Calculations with MACE-MPA-0 in MACE 0.3.16 were carried out for 10 crystals of space group Fm-3m that contain oxygen. The table lists the resulting formation energy, shear modulus, bulk modulus and lattice parameter a.

| crystal | formation energy (eV/atom) | shear modulus (GPa) | bulk modulus (GPa) | a (Å) |
|---|---|---|---|---|
| LiOsPb2O6 | -1.3532 | 25.5 | 76.0 | 8.030 |
| Sr2TiPbO6 | -2.5198 | 68.9 | 138.9 | 8.221 |
| Sr2ZrPbO6 | -2.5653 | 65.9 | 138.5 | 8.471 |
| Sr2HfPbO6 | -2.6465 | 74.5 | 143.5 | 8.409 |
| LaYGa2O6 | -2.6836 | 96.9 | 189.3 | 7.758 |
| Ba2ScSbO6 | -2.8241 | 92.3 | 136.9 | 8.304 |
| Ba2TaAlO6 | -3.1353 | 93.4 | 160.1 | 8.048 |
| LaYSc2O6 | -3.3515 | 91.6 | 163.6 | 8.091 |
| BaCaHf2O6 | -3.4591 | 95.6 | 166.3 | 8.308 |
| PaBa2YO6 | -3.4867 | 59.8 | 117.6 | 8.877 |

The bulk modulus was highest for LaYGa2O6 (189.3 GPa) and lowest for LiOsPb2O6 (76.0 GPa). Crystals with a higher bulk modulus generally had a higher shear modulus as well. Sr2TiPbO6 and Ba2ScSbO6 went against this trend. Sr2TiPbO6 had the higher bulk modulus of the two (138.9 GPa against 136.9 GPa), yet its shear modulus was lower: 68.9 GPa against 92.3 GPa. For Sr2TiPbO6 138.9 GPa, Sr2ZrPbO6 138.5 GPa, Sr2HfPbO6 143.5 GPa, with one element moving down its group, the bulk modulus followed no consistent trend.